Each row is one of 15 crystals of three elements. The columns give the shear modulus and Debye temperature. These are calculated values (HSEsol, the unnamed code).

| crystal | structure | shear modulus (GPa) | elastic Debye temperature (K) |
|---|---|---|---|
| ZrTaC2 | P-3m1 | 225.8 | 671.1 |
| ZrNbC2 | P-3m1 | 221.8 | 793.5 |
| WSiGe | I4mm | 199.2 | 571.0 |
| CrMoP2 | P-6m2 | 177.4 | 717.3 |
| NiPd2Sn | P4/mmm | 74.0 | 351.8 |
| Y3InO6 | R3 | 67.0 | 474.0 |
| YInO3 | R3c | 65.1 | 452.7 |
| CuPd2Sn | P4/mmm | 56.1 | 307.2 |
| HfZn3Ga3 | R-3m | 54.0 | 332.7 |
| InNiSn | half-Heusler | 48.8 | 297.8 |
| MgScCu2 | Heusler | 38.6 | 363.4 |
| InCuSn | half-Heusler | 27.3 | 225.8 |
| SrNiF6 | R-3m | 26.6 | 353.2 |
| InAuSn | half-Heusler | 19.7 | 164.0 |
| SrNiBr6 | R-3m | 6.5 | 130.6 |

The Debye temperature spans from 130.6 K for SrNiBr6 to 793.5 K for ZrNbC2. Compare the shear modulus and Debye temperature columns. Mostly, where the shear modulus is higher, the Debye temperature is higher too.

Not all crystals follow it. CuPd2Sn has a higher shear modulus than MgScCu2, 56.1 GPa versus 38.6 GPa. Its Debye temperature, however, is lower: 307.2 K versus 363.4 K. Group the crystals by whether they contain tin. The 5 that do have a mean Debye temperature of 269.3 K. Those that do not have a mean of 485.9 K.